Sheets that contain sulfur: minimum direct gap, ionisation energy and electron affinity

Listed here are 8 sheets that contain sulfur with their minimum direct gap, ionisation energy and electron affinity, calculated with HSEsol in VASP. We took the structures from earlier relaxations with PBE+D3(BJ).

```
crystal,form,minimum direct gap (eV),ionisation energy (eV),electron affinity (eV)
SnS2,"parallel, S over a deeper S",2.51,7.35,5.085
ZrSnS4,2 layers,1.71,7.21,6.287
ZrS2,"parallel, S over a deeper S",2.49,6.94,5.200
ZrHfS4,2 layers,1.77,6.93,5.191
GaS,single layer,3.65,6.91,3.623
MoS2,single layer,2.41,6.41,4.002
HfSeS,single layer,1.47,6.36,4.952
WS2,single layer,2.43,6.10,3.677
```

- The electron affinity tends to be larger in crystals whose ionisation energy is higher.
- An exception is SnS2. Its ionisation energy is higher than that of ZrS2 (7.35 eV against 6.94 eV), but its electron affinity is smaller: 5.085 eV against 5.200 eV.
- Although ZrHfS4 and GaS have similar ionisation energies, 6.93 eV and 6.91 eV, their electron affinities of 5.191 eV and 3.623 eV are clearly different.